## Crystals of space group Pmm2: effective electron mass and minimum direct gap

For 9 crystals of space group Pmm2, the table gives the effective electron mass and minimum direct gap obtained from mBJ calculations in VASP 6.6.1. All calculations start from structures previously relaxed with r2SCAN. The column of mean atomic mass needs no calculation, since it follows from the formula.

```
crystal    electron mass (mₑ)  minimum direct gap (eV)  mean atomic mass (u)
In3AsP2                 0.090                     1.14                  80.2
BeCdSeS                 0.270                     2.66                  58.1
ZrSnPb2O6               0.393                     3.75                  72.0
ZrSiGe2O6               0.448                     3.25                  36.1
YTaPb2O6                0.464                     3.54                  78.0
ZrHfGe2O6               0.517                     2.69                  51.1
BaHf2PbO6               0.848                     4.76                  79.8
Sr2HfTiO6               1.984                     3.67                  49.8
KLaZr2O6                3.986                     3.79                  45.6
```

The largest minimum direct gap in the table belongs to BaHf2PbO6 (4.76 eV), the smallest to In3AsP2 (1.14 eV). In general, a larger minimum direct gap goes with a larger effective electron mass in this table. An exception is ZrSnPb2O6 against ZrHfGe2O6: ZrSnPb2O6 has the larger minimum direct gap of the two (3.75 eV against 2.69 eV), yet its effective electron mass of 0.393 mₑ is smaller than that of ZrHfGe2O6 (0.517 mₑ). The 3 crystals that contain lead have a mean minimum direct gap of 4.02 eV, the others one of 2.87 eV.